The minimum direct gap, surface energy, electron affinity and mean nearest-neighbour distance of 10 films that contain aluminium were computed at the PBEsol level with VASP. The table below collects the results.

| crystal | crystal structure | film | minimum direct gap (eV) | surface energy (J/m²) | electron affinity (eV) | mean nearest-neighbour distance (Å) |
|---|---|---|---|---|---|---|
| LaAlTe3(100) | I-4m2 | 8.8 Å | 0.464 | 0.368 | 5.14 | 2.7402 |
| Al2InP3(11-20) | P3m1 | 5.9 Å | 0.588 | 0.894 | 5.02 | 2.3712 |
| Al3Ga2As4P(100) | I-4m2 | 6.0 Å | 0.590 | 0.841 | 5.08 | 2.4183 |
| AlInSbP(11-20) | P3m1 | 6.4 Å | 1.035 | 0.584 | 4.44 | 2.4641 |
| AlSb(110) | zinc blende | 17.4 Å | 1.153 | 0.637 | 4.27 | 2.6626 |
| AlAuTe2(11-20) | R3m | 8.9 Å | 1.464 | 0.069 | 3.96 | 2.5981 |
| AlGaPN(11-20) | P3m1 | 6.9 Å | 1.505 | 0.455 | 3.76 | 1.9798 |
| GaAlN2(100) | Pca2_1 | 5.4 Å | 2.428 | 1.895 | 3.50 | 1.8111 |
| AlGaO3(10-11) | R-3 | 12.1 Å | 2.717 | 1.943 | 4.40 | 1.8363 |
| Al2O3(10-11) | R-3c | 7.9 Å | 3.796 | 2.337 | 3.60 | 1.7766 |

Al2O3(10-11) had the largest minimum direct gap in the table (3.796 eV), and LaAlTe3(100) had the smallest minimum direct gap (0.464 eV). As a tendency, the minimum direct gap was smaller for crystals with a larger electron affinity.

AlGaO3(10-11) and AlAuTe2(11-20) did not follow this tendency. AlGaO3(10-11) had the larger electron affinity of the two (4.40 eV against 3.96 eV), but its minimum direct gap of 2.717 eV was larger than the 1.464 eV of AlAuTe2(11-20). AlInSbP(11-20) and AlGaO3(10-11) had nearly the same electron affinity (4.44 eV and 4.40 eV), but their minimum direct gap differed clearly (1.035 eV against 2.717 eV). Averaged over the 4 crystals that contain phosphorus, the minimum direct gap was 0.929 eV. For the remaining crystals the mean was 2.004 eV.